Gallium-doped crystals: substitution energy and gap between filled and empty levels

Listed here are 6 gallium-doped crystals together with their substitution energy and gap between filled and empty levels, each value having been calculated at the PBEsol level in Quantum ESPRESSO 7.5.

\begin{tabular}{lrrrr}
\hline
crystal & crystal structure & defect & substitution energy (eV) & gap between filled and empty levels (eV) \\
\hline
In2S3 & P6\_1 & Ga-doped, cell of 30 atoms & -0.034 & 1.6 \\
SiGe & Cm & Ga-doped, cell of 32 atoms & 0.336 & 0.0 \\
Si2Ge & P-3m1 & Ga-doped, +1\% biaxial strain in the (0001) plane, cell of 24 atoms & 0.472 & 0.0 \\
HfZn2SnO6 & R3 & Ga-doped, cell of 40 atoms & 0.701 & 0.0 \\
BaAl2Sb2O7 & R32 & Ga-doped, cell of 48 atoms & 2.897 & 3.3 \\
YSc2N3 & Immm & Ga-doped, cell of 30 atoms & 4.401 & 0.1 \\
\hline
\end{tabular}

The values of the gap between filled and empty levels and the substitution energy vary independently of each other in this table, as far as can be seen.

The energies listed refer to neutral defects and to exchange of atoms with the pure elements.